## Results for films with (110) faces: net spin moment per atom, density of states near the Fermi level and work function

For 8 films with (110) faces, net spin moment per atom, density of states near the Fermi level and work function were calculated with LDA in GPAW 26.7.0 and are given in the table. The crystal structures had been relaxed with PBEsol beforehand.

| crystal | crystal structure | film | net moment per atom (μB) | DOS within 0.2 eV of the Fermi level (states/eV per atom) | work function (eV) |
|---|---|---|---|---|---|
| Fe(110) | bcc | 3.9 Å | 2.449 | 1.4 | 5.204 |
| CoNi(110) | P4/mmm | 10.3 Å | 1.192 | 1.3 | 5.170 |
| Co(110) | fcc | 4.9 Å | 1.714 | 1.2 | 3.811 |
| FeCo2Pt(110) | – | 8 Å, Pt at the surface | 1.602 | 1.2 | 5.561 |
| VAu4(110) | I4/m | 13.6 Å | 0.429 | 1.0 | 5.108 |
| VPtSi(110) | half-Heusler | 10.2 Å | 0.145 | 0.8 | 4.878 |
| TiAu2(110) | I4/mmm | 12.1 Å | 0.000 | 0.8 | 4.993 |
| MnAu4(110) | I4/m | 9.1 Å | 0.862 | 0.4 | 5.079 |

At the top of the range in net spin moment per atom stood Fe(110) with 2.449 μB, and at the bottom TiAu2(110) with 0.000 μB. In most pairs of crystals, the one with the higher density of states near the Fermi level also had the larger net spin moment per atom.

The comparison of CoNi(110) with Co(110) ran the other way. With 1.3 states/eV per atom against 1.2 states/eV per atom, CoNi(110) had the higher density of states near the Fermi level, yet its net spin moment per atom of 1.192 μB was smaller than the 1.714 μB of Co(110). Averaged over the 3 crystals that contain gold, the net spin moment per atom was 0.430 μB. For the rest it was 1.420 μB.